The table lists the distance to the site's neighbours and substitution energy of 12 point defects in crystals that contain tin. All values were calculated with PBE+D3(BJ) in the unnamed code.

| crystal | crystal structure | defect | mean distance to neighbours (Å) | substitution energy (eV) |
|---|---|---|---|---|
| SnO | P4/nmm | P-doped, cell of 32 atoms | 2.5084 | 4.83 |
| CdSn2O3 | C2/m | N-doped, cell of 36 atoms | 2.1745 | 3.58 |
| Sn2PbO3 | P2_1/m | Au-doped, cell of 24 atoms | 2.5802 | 2.90 |
| ZnSn3O4 | Pmm2 | Cl-doped, cell of 32 atoms | 2.3427 | 1.76 |
| Zr2Sn2Se5S3 | Cm | P-doped, cell of 24 atoms | 2.5975 | 1.76 |
| Sn4Se3S5 | Cm | Sb-doped, cell of 24 atoms | 2.9871 | 1.72 |
| PtSnS4 | P-3m1 | Sb-doped, +2% biaxial strain in the (0001) plane, cell of 24 atoms | 2.6419 | 1.04 |
| HfSnS4 | P-3m1 | In-doped, cell of 24 atoms | 2.6094 | 0.84 |
| SnS2 | CdI2 type | I-doped, +1.6% biaxial strain in the (0001) plane, cell of 27 atoms | 3.0020 | 0.44 |
| Pt3SnSe6S2 | P3m1 | Sb-doped, cell of 48 atoms | 2.6522 | 0.18 |
| SnSeS | P2/m | I-doped, cell of 24 atoms | 3.0388 | -0.06 |
| PtSnTe4 | P2/m | In-doped, cell of 24 atoms | 2.9656 | -0.15 |

As a rule, a higher substitution energy comes with a smaller distance to the site's neighbours here, with some exceptions. Compare Sb-doped Sn4Se3S5 and In-doped HfSnS4. The substitution energy is 1.72 eV for Sb-doped Sn4Se3S5 and 0.84 eV for In-doped HfSnS4, so Sb-doped Sn4Se3S5 has the higher substitution energy. Still, its distance to the site's neighbours of 2.9871 Å is larger than the 2.6094 Å of In-doped HfSnS4.

Averaged over the 4 crystals that contain oxygen, the distance to the site's neighbours is 2.4015 Å. For the others it is 2.8118 Å. The range of distance to the site's neighbours runs from 2.1745 Å for N-doped CdSn2O3 up to 3.0388 Å for I-doped SnSeS.